We consider 6 crystals of space group P-43m that contain tellurium. Their lattice parameter a and band gap were calculated with VASP 6.6.1 at the r2SCAN+rVV10 level and are listed below.

\begin{tabular}{lrr}
\hline
crystal & a (Å) & band gap (eV) \\
\hline
Mg3BeTe4 & 6.24 & 2.9 \\
Na2Mg3Te4 & 6.69 & 2.7 \\
MgBe3Te4 & 5.86 & 2.4 \\
Zn4TeS3 & 5.55 & 1.7 \\
Zn4Te3S & 5.91 & 1.5 \\
ZnCd3Te4 & 6.41 & 1.3 \\
\hline
\end{tabular}

No clear connection between the lattice parameter a and the band gap can be seen among these crystals. Na2Mg3Te4 shows the largest lattice parameter a in the table (6.69 Å), while the smallest belongs to Zn4TeS3 (5.55 Å).